Here are 6 crystals of three elements. Their Debye temperature, longitudinal speed of sound and band gap were calculated with PBEsol in GPAW 26.7.0.

```
crystal                    elastic Debye temperature (K)  longitudinal speed of sound (km/s)  band gap (eV)
Mg4CdO5 (Immm)                                     687.7                                7.74          2.262
ZrGeO3 (cubic perovskite)                          514.1                                7.15          1.399
ZrTaGe2 (R-3m)                                     318.0                                4.86          0.000
In2AsP (P-4m2)                                     264.1                                4.39          0.000
LuGaIn2 (P4/mmm)                                   224.3                                3.48          0.000
Cs2SnCl6 (Fm-3m)                                   140.7                                2.36          2.599
```

Sorting by the longitudinal speed of sound does not sort the band gap in any clear way.

PBEsol usually underestimates band gaps compared with measurement.